The table lists the band gap and surface energy of 9 films that contain gallium. The values were calculated with PBEsol in VASP.

| crystal | crystal structure | film | band gap (eV) | surface energy (J/m²) |
|---|---|---|---|---|
| GaCl2(001) | Pnna | 4.7 Å | 4.0 | 0.0 |
| AlGa3In2As6(10-10) | P31m | 12.3 Å | 1.0 | 0.5 |
| AlGaInSb3(010) | Imm2 | 6.7 Å | 0.0 | 0.6 |
| Ga2In2As3P(010) | Cm | 10.3 Å | 0.8 | 0.6 |
| Al2GaSb3(11-20) | P3m1 | 10.9 Å | 0.4 | 0.6 |
| GaAlAs2(11-20) | R3m | 12.0 Å | 0.9 | 0.8 |
| SrGa2CdPd(100) | P4/nmm | 6.6 Å | 0.0 | 1.0 |
| Y2ScGaN4(010) | Cm | 4.9 Å | 0.0 | 2.4 |
| Sc3Ga2N5(100) | C2/m | 4.5 Å | 0.0 | 3.0 |

Crystals with a higher surface energy mostly have a smaller band gap. GaAlAs2(11-20) and AlGaInSb3(010) are an exception. GaAlAs2(11-20) has the higher surface energy (0.8 J/m² against 0.6 J/m²). Yet its band gap is larger, at 0.9 eV against 0.0 eV. Among these crystals, the surface energy is highest for Sc3Ga2N5(100) and lowest for GaCl2(001). The values are 3.0 J/m² and 0.0 J/m².